In the table below are the density of states near the Fermi level and work function of 10 films that contain copper. These values were not taken from elsewhere but calculated by us with PBEsol in VASP.

```
crystal	crystal structure	film	DOS within 0.2 eV of the Fermi level (states/eV per atom)	work function (eV)
Al3NiCu2(10-10)	P-3m1	7.1 Å	0.4	4.37
AlCu(100)	C2/m	3.9 Å	0.5	4.42
Al2CuAg(110)	Pmmm	6.1 Å	0.4	4.47
Al5NiCuPt2(11-20)	P3m1	8.1 Å	0.5	4.59
Al2CuRh(110)	P4/mmm	6.3 Å	0.4	4.75
CuRh2(110)	–	8 Å, Cu at the surface	1.4	4.86
AlCu2Ir(110)	–	8 Å, Ir at the surface	0.5	5.05
CuSe2(010)	Pnnm	9.2 Å	0.5	5.12
CuIr(11-20)	WC type	5.3 Å	1.0	5.16
Cu3Pt2(10-11)	R-3m	4.6 Å	0.9	5.24
```

Of all the entries, Cu3Pt2(10-11) shows the largest work function, namely 5.24 eV, and Al3NiCu2(10-10) the smallest, namely 4.37 eV. The table suggests that a higher density of states near the Fermi level goes, more often than not, with a larger work function. Against this trend, AlCu(100) combines a higher density of states near the Fermi level than Al2CuRh(110) (0.5 states/eV per atom versus 0.4 states/eV per atom) with a work function that is smaller (4.42 eV versus 4.75 eV). The comparison of CuRh2(110) with CuSe2(010) also runs against the trend, since CuRh2(110) reaches a higher density of states near the Fermi level (1.4 states/eV per atom versus 0.5 states/eV per atom) but its work function (4.86 eV) is smaller than that of CuSe2(010) (5.12 eV). The 6 crystals that contain aluminium have a mean work function of 4.61 eV, against 5.10 eV for the remaining ones.